Density, band gap and mean nearest-neighbour distance for a set of crystals of space group I-42m

For 6 crystals of space group I-42m, the following table gives the density, band gap and mean nearest-neighbour distance as calculated with PBE in VASP.

```
crystal     density (g/cm³)  band gap (eV)  mean nearest-neighbour distance (Å)
ZrAu4S4               7.985          0.000                               2.5223
HfAu4S4               8.677          0.000                               2.5085
GaInCu2Se4            5.419          0.000                               2.4700
TiAu4S4               7.996          0.000                               2.4382
Li2Cu2WS4             4.561          0.000                               2.3473
CaLi2GeO4             3.478          3.972                               1.9204
```

The mean nearest-neighbour distance and the density largely go together: a larger mean nearest-neighbour distance usually comes with a higher density. Compared with HfAu4S4, ZrAu4S4 has a larger mean nearest-neighbour distance, 2.5223 Å against 2.5085 Å, but a density that is lower, 7.985 g/cm³ against 8.677 g/cm³. The series TiAu4S4 2.4382 Å, ZrAu4S4 2.5223 Å, HfAu4S4 2.5085 Å replaces one element by the next one down its group, but the mean nearest-neighbour distance does not change in one direction throughout.